Calculations with MACE-MPA-0 in MACE supply the elastic constant C13, elastic constant C12 and mean nearest-neighbour distance of the 10 crystals that contain lead gathered in the following table.

```json
[
  {"crystal": "CaZrTiPbO6 (P4mm)", "C13 (GPa)": 79, "C12 (GPa)": 86.90, "mean nearest-neighbour distance (Å)": 2.0631},
  {"crystal": "Pt3SnPbTeS (R3m)", "C13 (GPa)": 48, "C12 (GPa)": 51.41, "mean nearest-neighbour distance (Å)": 2.5213},
  {"crystal": "Y2SnPbO6 (R-3)", "C13 (GPa)": 52, "C12 (GPa)": 106.35, "mean nearest-neighbour distance (Å)": 2.1836},
  {"crystal": "MgSc2PbO6 (P-6m2)", "C13 (GPa)": 94, "C12 (GPa)": 187.85, "mean nearest-neighbour distance (Å)": 2.0564},
  {"crystal": "CoAuPb4 (I422)", "C13 (GPa)": 48, "C12 (GPa)": 50.71, "mean nearest-neighbour distance (Å)": 2.9791},
  {"crystal": "ZnPbS2 (P3m1)", "C13 (GPa)": 20, "C12 (GPa)": 25.43, "mean nearest-neighbour distance (Å)": 2.4837},
  {"crystal": "Si6SnPb (R3m)", "C13 (GPa)": 37, "C12 (GPa)": 53.79, "mean nearest-neighbour distance (Å)": 2.4615},
  {"crystal": "Pb4Te2SeS (P3m1)", "C13 (GPa)": 12, "C12 (GPa)": 36.08, "mean nearest-neighbour distance (Å)": 2.9897},
  {"crystal": "Al2Ni7Pb2 (P-6m2)", "C13 (GPa)": 75, "C12 (GPa)": 129.47, "mean nearest-neighbour distance (Å)": 2.4406},
  {"crystal": "CdPbTe2 (P3m1)", "C13 (GPa)": 22, "C12 (GPa)": 19.66, "mean nearest-neighbour distance (Å)": 2.9597}
]
```

Crystals with a higher elastic constant C12 mostly have a higher elastic constant C13 as well. An exception appears with Pb4Te2SeS and CdPbTe2. Although Pb4Te2SeS has the higher elastic constant C12 (36.08 GPa against 19.66 GPa), its elastic constant C13 of 12 GPa is lower than the 22 GPa of CdPbTe2.